Using UPET 0.3.1 at the PET-OMAD-S level, we calculated the Young's modulus, Poisson's ratio, Debye temperature and mean nearest-neighbour distance of 18 crystals of four elements. The values are listed below.

```
crystal               Young's modulus (GPa)  Poisson's ratio  elastic Debye temperature (K)  mean nearest-neighbour distance (Å)
TaNbV2O10 (P4)                       119.84             0.27                            440                                 1.73
Lu2VPO8 (I-4m2)                      134.81             0.33                            410                                 1.73
HfSiGeN4 (Cc)                        203.84             0.31                            494                                 1.80
Al2GaAs2N (Imm2)                     123.77             0.26                            421                                 2.10
SrGaGeH (P3m1)                        80.75             0.23                            314                                 2.11
Ga2BAs2P (Imm2)                      134.04             0.24                            412                                 2.18
Ta2Nb2BC (P-3m1)                     212.90             0.32                            370                                 2.21
GaAgSiSe4 (I-4)                       45.11             0.29                            213                                 2.36
Zn3BeCd3Se7 (R3m)                     58.44             0.33                            233                                 2.44
Mg2SiSnAs4 (I-4)                      58.91             0.32                            266                                 2.46
Ga2In4As3P3 (P3m1)                    76.37             0.29                            274                                 2.48
Ga4In3Sb2As5 (R3m)                    66.91             0.28                            241                                 2.55
CsK3Pd2Cl8 (Fmmm)                     18.59             0.26                            169                                 2.57
Ag6AsPTe8 (Pm)                        28.59             0.38                            140                                 2.62
Zr4Ag4Si5Ge3 (I-42m)                 172.13             0.26                            400                                 2.69
Cs4SnPbCl12 (P4/mmm)                  15.14             0.24                            133                                 2.76
Sr6BiAsN2 (Fm-3m)                     95.35             0.12                            312                                 2.77
KLiHgTe2 (I-4m2)                      18.94             0.34                            121                                 3.03
```

Compare SrGaGeH and Sr6BiAsN2. Their Debye temperatures are close, 314 K and 312 K, yet their mean nearest-neighbour distances are not: 2.11 Å for SrGaGeH against 2.77 Å for Sr6BiAsN2. The Debye temperature and the mean nearest-neighbour distance broadly move in opposite directions. A crystal with a higher Debye temperature will usually have a smaller mean nearest-neighbour distance, though not always. Compare Zr4Ag4Si5Ge3 with GaAgSiSe4: Zr4Ag4Si5Ge3 has the higher Debye temperature (400 K against 213 K) but the larger mean nearest-neighbour distance (2.69 Å against 2.36 Å).